Here you will find 10 crystals that contain nickel, each with its formation energy and mean nearest-neighbour distance as calculated in UPET at the PET-OMat-S level.

| crystal | structure | formation energy (eV/atom) | mean nearest-neighbour distance (Å) |
|---|---|---|---|
| NiN | zinc blende | 0.3817 | 1.87 |
| CoNi2 | CdI2 type | -0.0034 | 2.47 |
| FeCo4Ni4 | I4/mmm | -0.0192 | 2.48 |
| In4Ni6AgPd | Pmm2 | -0.0292 | 2.56 |
| FeNiPt2 | Cmmm | -0.1918 | 2.64 |
| ZnNiCuPt | Pmm2 | -0.1956 | 2.59 |
| Ti2V2NiSi3 | Pm | -0.5247 | 2.43 |
| NiIr3Si4 | R3 | -0.5483 | 2.42 |
| Ti7NiSi8 | Pm | -0.6538 | 2.47 |
| Al4Ni3Ru | P4/mmm | -0.6803 | 2.52 |

- The formation energy ranges from -0.6803 eV/atom for Al4Ni3Ru up to 0.3817 eV/atom for NiN.
- Knowing the formation energy of a crystal in this table tells you little about its mean nearest-neighbour distance.
- On average, the formation energy comes to -0.5756 eV/atom for the 3 crystals that contain silicon and to -0.1054 eV/atom for the remaining ones.